**A comparison of change in volume per atom and distance to the site's neighbours in aluminium-doped crystals that contain oxygen**

The table gives calculated values of the change in volume per atom and distance to the site's neighbours for 11 aluminium-doped crystals that contain oxygen. The calculations were done in VASP with PBE.

```
crystal    crystal structure                                                              defect  change in volume (%)  mean distance to neighbours (Å)
SiO2                     R32                                          Al-doped, cell of 27 atoms                   2.5                            1.753
HfNbSi2O8              I-4m2                                          Al-doped, cell of 36 atoms                   0.1                            1.739
MgZnO2                   R3m  Al-doped, +3% biaxial strain in the (0001) plane, cell of 28 atoms                   0.0                            1.826
MgZn2O3                 P3m1                                          Al-doped, cell of 36 atoms                  −0.2                            1.817
ZrTiGe2O8               Immm                                          Al-doped, cell of 36 atoms                  −0.2                            1.956
Ga2O3                   R-3c                                          Al-doped, cell of 40 atoms                  −0.8                            1.957
ZnCd3O4                P-43m                                          Al-doped, cell of 32 atoms                  −1.0                            1.812
HfSi2SnO8              I-4m2                                          Al-doped, cell of 48 atoms                  −1.2                            2.197
TiVO4                   Cmmm                                          Al-doped, cell of 24 atoms                  −2.3                            1.920
Re2PbO6                 R-3m                                          Al-doped, cell of 27 atoms                  −2.6                            1.923
SnPb2O4             P4_2/mbc                                          Al-doped, cell of 28 atoms                  −4.2                            1.982
```

The distance to the site's neighbours ranges from 1.739 Å for Al-doped HfNbSi2O8 up to 2.197 Å for Al-doped HfSi2SnO8. On the whole, the distance to the site's neighbours tends to be smaller where the change in volume per atom is larger. An exception is Al-doped Ga2O3: its change in volume per atom is larger than that of Al-doped TiVO4 (−0.8 % against −2.3 %), yet its distance to the site's neighbours is larger (1.957 Å against 1.920 Å).